### Work function, surface energy and band gap of films that contain zinc

The table below has 11 films that contain zinc in it. The columns are work function, surface energy and band gap. None of it is measured. It all comes from PBEsol runs in VASP.

| crystal | crystal structure | film | work function (eV) | surface energy (J/m²) | band gap (eV) |
|---|---|---|---|---|---|
| MgZnO2(100) | Cmmm | 3.9 Å | 5.559 | 2.970 | 0.0 |
| Zn2NiPt(110) | Pmmm | 4.3 Å | 4.784 | 1.543 | 0.0 |
| ZnNiSn2(10-10) | P-3m1 | 7.2 Å | 4.291 | 0.997 | 0.0 |
| ZnAu3(111) | Cu3Au type | 4.6 Å | 4.959 | 0.888 | 0.0 |
| ZnCu6(100) | C2/m | 5.1 Å | 4.707 | 1.860 | 0.0 |
| ZnCu(10-10) | R-3m | 6.0 Å | 4.517 | 1.306 | 0.0 |
| ZnSnSb2(11-20) | R3m | 6.7 Å | 4.874 | 0.521 | 0.0 |
| ZnCuTe2(11-20) | P3m1 | 4.1 Å | 5.283 | 0.371 | 0.0 |
| ZnPtAs2(11-20) | R3m | 6.0 Å | 4.893 | 0.479 | 0.0 |
| ScZn(110) | CsCl type | 14.0 Å | 3.885 | 1.477 | 0.0 |
| ZnCdO2(010) | Pmn2_1 | 12.2 Å | 5.568 | 2.147 | 0.0 |

Which crystal has the highest surface energy? That's MgZnO2(100), at 2.970 J/m². The lowest belongs to ZnCuTe2(11-20), at 0.371 J/m². What about the surface energy and the work function? In this table I don't see a clear link between them.